We calculated the net spin moment per atom, density of states near the Fermi level and degree of spin polarisation near the Fermi level of 8 crystals of four elements with SCAN, using VASP. The values are collected below. The crystal structures were relaxed beforehand with PBEsol. Only the mean atomic mass is not a calculated value. It is derived from the formula.

```json
[
  {"crystal": "Cd2FeAgO4 (P2/m)", "mean atomic mass (u)": 56.6, "net moment per atom (μB)": 0.61, "DOS within 0.2 eV of the Fermi level (states/eV per atom)": 0.142, "degree of spin polarisation (%)": 9.00},
  {"crystal": "TiRuPb2O6 (I4/m)", "mean atomic mass (u)": 65.9, "net moment per atom (μB)": 0.20, "DOS within 0.2 eV of the Fermi level (states/eV per atom)": 0.229, "degree of spin polarisation (%)": 100.00},
  {"crystal": "MnAgPtGe (F-43m)", "mean atomic mass (u)": 107.6, "net moment per atom (μB)": 1.09, "DOS within 0.2 eV of the Fermi level (states/eV per atom)": 0.322, "degree of spin polarisation (%)": 4.11},
  {"crystal": "Sr2IrS2O2 (I4/mmm)", "mean atomic mass (u)": 66.2, "net moment per atom (μB)": 0.14, "DOS within 0.2 eV of the Fermi level (states/eV per atom)": 0.437, "degree of spin polarisation (%)": 63.83},
  {"crystal": "Sr2HgOsO6 (Fm-3m)", "mean atomic mass (u)": 66.2, "net moment per atom (μB)": 0.20, "DOS within 0.2 eV of the Fermi level (states/eV per atom)": 0.444, "degree of spin polarisation (%)": 100.00},
  {"crystal": "Zr2VRu3Si3 (Amm2)", "mean atomic mass (u)": 69.0, "net moment per atom (μB)": 0.15, "DOS within 0.2 eV of the Fermi level (states/eV per atom)": 0.460, "degree of spin polarisation (%)": 22.69},
  {"crystal": "La2AlFeO6 (Fm-3m)", "mean atomic mass (u)": 45.7, "net moment per atom (μB)": 0.10, "DOS within 0.2 eV of the Fermi level (states/eV per atom)": 0.470, "degree of spin polarisation (%)": 100.00},
  {"crystal": "CoRu3Si2Ge2 (Pm)", "mean atomic mass (u)": 70.4, "net moment per atom (μB)": 0.14, "DOS within 0.2 eV of the Fermi level (states/eV per atom)": 0.562, "degree of spin polarisation (%)": 34.24}
]
```

There is a general tendency for the density of states near the Fermi level to be lower in crystals where the net spin moment per atom is larger. The tendency does not hold for Zr2VRu3Si3 and Sr2IrS2O2. With a net spin moment per atom of 0.15 μB against 0.14 μB, Zr2VRu3Si3 still has a density of states near the Fermi level of 0.460 states/eV per atom, which is higher than the 0.437 states/eV per atom of Sr2IrS2O2. MnAgPtGe has the largest net spin moment per atom, at 1.09 μB. La2AlFeO6 has the smallest, at 0.10 μB.